### Calculated band gap, effective hole mass and effective electron mass of crystals of two elements

For 7 crystals of two elements, the band gap, effective hole mass and effective electron mass were calculated in Elk with PBEsol, and the table collects the results. Before these calculations, the crystal structures were relaxed with HSE06.

\begin{tabular}{lrrrr}
\hline
crystal & structure & band gap (eV) & hole mass (mₑ) & electron mass (mₑ) \\
\hline
BAs & zinc blende & 1.084 & 0.2 & 0.29 \\
BP & zinc blende & 1.116 & 0.3 & 0.31 \\
GeC & zinc blende & 1.522 & 0.3 & 0.32 \\
SiC & zinc blende & 1.240 & 0.5 & 0.29 \\
Ag3P & ReO3 type & 1.337 & 0.6 & 0.30 \\
Cu3P & ReO3 type & 0.596 & 0.7 & 0.29 \\
Na3P & ReO3 type & 0.338 & 1.4 & 0.17 \\
\hline
\end{tabular}

Of all entries, the band gap was largest for GeC (1.522 eV) and smallest for Na3P (0.338 eV). Crystals with a larger effective electron mass mostly had a larger band gap as well. BP and SiC went against this. BP had the larger effective electron mass, 0.31 mₑ against 0.29 mₑ, but its band gap, 1.116 eV, was smaller than the 1.240 eV of SiC.